**Calculated volume per atom and density for crystals that contain boron**

For 13 crystals that contain boron, I calculated volume per atom and density with SevenNet-l3i5 in SevenNet, and the table collects them. Mean atomic mass in the table comes from the formula, not from the calculations.

```
crystal          structure  mean atomic mass (u)  volume per atom (Å³)  density (g/cm³)
Cr3AlB4               Pmmm                  28.3                 8.733            5.377
LaAl2BO6               R32                  30.0                10.027            4.963
Al6GaBP8             F-43m                  30.6                19.229            2.646
AlCu2B2               Cmmm                  35.1                10.408            5.606
CaPtB2O6               R-3                  35.3                11.047            5.303
GaBP2                 P3m1                  35.6                15.893            3.722
BaSrLa2Cu2B2O10         P4                  45.1                13.085            5.721
In2BN3              P6_3mc                  47.1                12.690            6.160
TaV3B4                  Cm                  47.1                 9.758            8.020
NiPdB               Pmn2_1                  58.6                11.393            8.547
Mo2B                I4/mcm                  67.6                12.323            9.105
FeNiW4B4              C2/m                  89.3                10.424           14.227
TaB              rock salt                  95.9                12.338           12.905
```

- The highest density in the table belongs to FeNiW4B4 at 14.227 g/cm³, and the lowest to Al6GaBP8 at 2.646 g/cm³.
- There is a tendency for mean atomic mass and density to rise together: where the mean atomic mass is higher, the density is usually higher too.
- GaBP2 goes against this: its mean atomic mass is higher than that of Cr3AlB4 (35.6 u against 28.3 u), yet its density is lower, 3.722 g/cm³ against 5.377 g/cm³.
- Although its atoms are heavier, GaBP2 is less dense than Cr3AlB4, because they take up more room: 15.893 Å³ per atom against 8.733 Å³. Density is mean atomic mass over volume per atom, so the extra space outweighs the extra mass.
- Mean density: 4.648 g/cm³ for the 4 crystals that contain aluminium, 8.190 g/cm³ for all the others.

These results say nothing about whether all the crystals can be made, and some of them exist only on paper.